For 8 crystals with the wurtzite structure we compute the band gaps with PBE+D3, using GPAW, and collect the results in the table below. The crystal structures used here come from an earlier relaxation with PBE. The mean atomic mass does not come from the calculations. It follows directly from the formula.

| crystal | mean atomic mass (u) | band gap (eV) |
|---|---|---|
| BeSe | 44.0 | 4.1 |
| MgS | 28.2 | 3.3 |
| ZnS | 48.7 | 2.1 |
| ZnSe | 72.2 | 1.2 |
| CdS | 72.2 | 1.1 |
| ZnO | 40.7 | 0.7 |
| CdTe | 120.0 | 0.6 |
| InSb | 118.3 | 0.0 |

The band gap spans a range from 0.0 eV for InSb to 4.1 eV for BeSe. On the whole, the band gap falls as the mean atomic mass rises, although the trend admits exceptions. One exception concerns ZnS and ZnO: ZnS has the higher mean atomic mass, 48.7 u compared with 40.7 u, but its band gap, 2.1 eV, is larger than the 0.7 eV of ZnO.